## Results for films with (10-10) faces: surface energy, ionisation energy and band gap

In the table, calculated values of the surface energy, ionisation energy and band gap are given for 7 films with (10-10) faces. The calculations were performed with the unnamed code at the PBEsol level.

```
crystal         crystal structure    film  surface energy (J/m²)  ionisation energy (eV)  band gap (eV)
GaN(10-10)               wurtzite   8.3 Å                  1.750                   5.746           1.64
In6PN5(10-10)                P31m  10.9 Å                  1.301                   5.044           0.42
MgO(10-10)               P6_3/mmc   9.1 Å                  1.151                   5.305           3.08
MgZnSe2(10-10)               R-3m   6.6 Å                  0.518                   4.899           0.29
CdS(10-10)               wurtzite  10.7 Å                  0.392                   5.933           1.43
PbSnS2(10-10)                R-3m   7.1 Å                  0.341                   4.971           0.72
BaCl2(10-10)                P-62m   6.9 Å                  0.305                   7.531           5.23
```

Of all entries, BaCl2(10-10) has the largest band gap and MgZnSe2(10-10) the smallest, with 5.23 eV and 0.29 eV respectively. A tendency is observed for the band gap to be larger where the ionisation energy is higher. CdS(10-10) goes against this: its ionisation energy is higher than that of MgO(10-10) (5.933 eV against 5.305 eV), yet its band gap is smaller (1.43 eV against 3.08 eV).